**Computed formation energy, density and volume per atom of crystals that contain phosphorus**

The following formation energy, density and volume per atom of 8 crystals that contain phosphorus were calculated with SIESTA at the WC level. The formula alone fixes the mean atomic mass, so this column is not a computed result.

| crystal | structure | formation energy (eV/atom) | mean atomic mass (u) | density (g/cm³) | volume per atom (Å³) |
|---|---|---|---|---|---|
| Al2GaSbP2 | P3m1 | −0.315 | 51 | 3.6 | 23.44 |
| AlGaAsP | R3m | −0.428 | 51 | 3.8 | 21.91 |
| Al2Ga2As3P | Pm | −0.409 | 56 | 4.1 | 22.57 |
| Al2Ga3InAs5P | Cm | −0.356 | 65 | 4.6 | 23.65 |
| GaInAsP | Pmm2 | −0.258 | 73 | 4.9 | 24.47 |
| GaIn3As3P | Pmm2 | −0.214 | 84 | 5.3 | 26.47 |
| GaIn5Sb5P | Cm | −0.074 | 107 | 5.5 | 32.41 |
| LiZn4Bi2P | P4/mmm | 0.159 | 90 | 5.7 | 26.23 |

- Among these crystals, the largest volume per atom belongs to GaIn5Sb5P and the smallest volume per atom to AlGaAsP.
- Crystals with a higher mean atomic mass mostly have a larger volume per atom as well, though not without exception.
- The tendency does not hold for Al2Ga2As3P and Al2GaSbP2. With a higher mean atomic mass (56 u against 51 u), Al2Ga2As3P still has a smaller volume per atom (22.57 Å³ against 23.44 Å³).
- Averaged over the 4 crystals that contain aluminium, the volume per atom is 22.89 Å³, compared with 27.39 Å³ for the rest.